Here we compare 7 crystals that contain bismuth by their mean nearest-neighbour distance and formation energy. All values come from calculations with LDA in CP2K 2026.2.

| crystal | structure | mean nearest-neighbour distance (Å) | formation energy (eV/atom) |
|---|---|---|---|
| La3In4BiO12 | Pm | 2.1882 | -2.445 |
| BiSbI | Cm | 2.9254 | -0.261 |
| In2GeBi2Te7 | P-3m1 | 2.9727 | -0.206 |
| Bi8Te9 | R-3m | 3.0812 | -0.183 |
| Bi4Te3 | R-3m | 3.0758 | -0.152 |
| AlInBiP | Pm | 2.5215 | -0.104 |
| Bi3N5 | Imm2 | 2.1996 | 1.134 |

The formation energy does not follow the mean nearest-neighbour distance in any clear way here.